# Crystals that contain bismuth: computed formation energy and volume per atom

Below are 19 crystals that contain bismuth with their formation energy and volume per atom. The values were calculated with TPSS, using VASP 6.6.1.

```
crystal        structure  formation energy (eV/atom)  volume per atom (Å³)
ScPb2BiO6           Amm2                       -1.66                 14.86
Bi2Sb2Te5Se           Pm                       -0.21                 33.82
Bi2AsSeCl          I-4m2                       -0.03                 27.78
CsRbAgBiCl6        F-43m                       -1.35                 32.27
BiSb         zinc blende                        0.29                 45.19
Al2In2BiAs3           Pm                       -0.19                 28.32
AlBiAsP             P3m1                       -0.11                 28.05
LiBi                R-3m                       -0.38                 23.69
MgSnBiP       I2_12_12_1                       -0.14                 30.83
BiSb           rock salt                        0.03                 32.20
BiSb                 R3m                       -0.01                 33.59
TiRuBi2O6           C2/m                       -1.48                 12.58
BiSb           NiAs type                        0.08                 32.54
CuBiF4              R-3m                       -1.76                 14.29
LiBi           CsCl type                       -0.40                 23.00
AlBiO3               R3m                       -2.20                 11.17
KBi2         cubic Laves                       -0.31                 36.55
KBiS2               R-3m                       -0.85                 27.73
BiAsO4               I-4                       -1.19                 25.19
```

There is a tendency for the formation energy to be higher in crystals whose volume per atom is larger. Not every pair follows the tendency. CsRbAgBiCl6 has a larger volume per atom than Bi2AsSeCl (32.27 Å³ against 27.78 Å³), yet its formation energy of -1.35 eV/atom is lower than the -0.03 eV/atom of Bi2AsSeCl. With volumes per atom of 32.27 Å³ and 32.54 Å³, CsRbAgBiCl6 and BiSb (NiAs type) are close in volume per atom, yet their formation energies of -1.35 eV/atom and 0.08 eV/atom are not. The 4 crystals that contain oxygen have a mean formation energy of -1.63 eV/atom. For the others the mean is -0.36 eV/atom.